Worked example: band gap and density for crystals of space group P-43m

Below are 10 crystals of space group P-43m. Their band gap and density were computed at the LDA level with Quantum ESPRESSO. The calculations do not produce the mean atomic mass. That value is fixed by the composition of each crystal.

| crystal | mean atomic mass (u) | band gap (eV) | density (g/cm³) |
|---|---|---|---|
| Ga4As3P | 66.8 | 0.79 | 5.2 |
| Zn3CdS4 | 54.6 | 1.72 | 4.6 |
| Ni4Si5Ge3 | 49.4 | 0.00 | 6.1 |
| K3Li5S4 | 23.4 | 2.80 | 1.8 |
| BeCd3Te4 | 107.1 | 1.25 | 6.0 |
| Si7Ge | 33.7 | 0.26 | 2.8 |
| Fe4N | 47.5 | 0.00 | 8.3 |
| NaLi7O4 | 11.3 | 4.92 | 2.2 |
| Zr3HfNi4Sn4 | 96.8 | 0.50 | 8.9 |
| Be3CdTe4 | 81.2 | 1.71 | 5.6 |

The density ranges from 1.8 g/cm³ for K3Li5S4 to 8.9 g/cm³ for Zr3HfNi4Sn4. So Zr3HfNi4Sn4 has the highest value, and K3Li5S4 has the lowest. The band gap and the density are roughly opposed here. A larger band gap generally comes with a lower density. BeCd3Te4 and Si7Ge run against this tendency. Although BeCd3Te4 has the larger band gap (1.25 eV, compared with 0.26 eV for Si7Ge), its density of 6.0 g/cm³ is higher than the 2.8 g/cm³ of Si7Ge.

With LDA, calculated band gaps usually come out smaller than measured band gaps. LDA usually gives volumes slightly smaller than measured. The densities are therefore slightly too high.